### Outward shift of the neighbours and maximum shift of a host atom of sulfur vacancies

Here we look at 10 sulfur vacancies. Their outward shift of the neighbours and maximum shift of a host atom were calculated with PBE in VASP and are given in the table.

| crystal | crystal structure | defect | mean outward shift of neighbours (Å) | max. shift of a host atom (Å) |
|---|---|---|---|---|
| TaSnS2 | P6_3/mmc | S vacancy, cell of 31 atoms | -0.09 | 0.100 |
| ZnCdHgS3 | P3m1 | S vacancy (next to 3 Cd and 1 Hg), +2% biaxial strain in the (0001) plane, cell of 23 atoms | -0.22 | 1.530 |
| Sc2ZnS4 | spinel | S vacancy, cell of 27 atoms | -0.23 | 1.272 |
| ScInS3 | P6_3/mmc | S vacancy (4-fold site), cell of 29 atoms | 0.43 | 0.435 |
| KS | P-62m | S vacancy (site 1 of 2), cell of 35 atoms | -0.87 | 0.874 |
| Zn2SeS | P-4m2 | S vacancy, cell of 31 atoms | -0.04 | 0.653 |
| Zn5CdS6 | P3m1 | S vacancy (site 1 of 6), cell of 35 atoms | -0.09 | 0.746 |
| Hf2S | P6_3/mmc | S vacancy, cell of 23 atoms | -0.08 | 0.083 |
| NaLuS2 | R-3m | S vacancy, cell of 27 atoms | -0.04 | 0.077 |
| MgZn2CdS4 | Pm | S vacancy (next to 1 Cd, 2 Mg and 1 Zn), cell of 31 atoms | -0.22 | 0.835 |

The outward shift of the neighbours spans from -0.87 Å for the S vacancy in KS to 0.43 Å for the S vacancy in ScInS3. On the whole, the maximum shift of a host atom goes down as the outward shift of the neighbours goes up: where the outward shift of the neighbours is larger, the maximum shift of a host atom tends to be smaller. The S vacancy in ZnCdHgS3 and the S vacancy in KS go against this. Although the S vacancy in ZnCdHgS3 has the larger outward shift of the neighbours of the two, -0.22 Å against -0.87 Å, its maximum shift of a host atom is larger, 1.530 Å against 0.874 Å.